Computed volumes per atom of selected crystals of space group P6_3/mmc

The volumes per atom given here for 13 crystals of space group P6_3/mmc are calculated values (PET-MAD-S 1.6, UPET). Mean atomic masses were computed from the formula of each crystal and are not results of the calculations.

```
crystal  volume per atom (Å³)  mean atomic mass (u)
VC                       10.5                  31.5
Cr2AlC                   10.9                  35.7
CuO                      12.3                  39.8
ScAuO2                   13.9                  68.5
ZrBeSi                   14.5                  42.8
Li9Ge4                   15.6                  27.2
Li3As                    15.9                  23.9
Ti2Ga                    16.0                  55.2
MoAs                     16.2                  85.4
ScRe2                    17.0                 139.1
ZrRe2                    17.5                 154.5
SrAgAs                   24.8                  90.1
SrAgBi                   30.2                 134.8
```

A higher mean atomic mass is mostly accompanied by a larger volume per atom in this table. An exception is CuO: its mean atomic mass is higher than that of Li3As (39.8 u against 23.9 u), yet its volume per atom is smaller (12.3 Å³ against 15.9 Å³). SrAgBi has the largest volume per atom of all entries, 30.2 Å³, while VC has the smallest volume per atom, 10.5 Å³.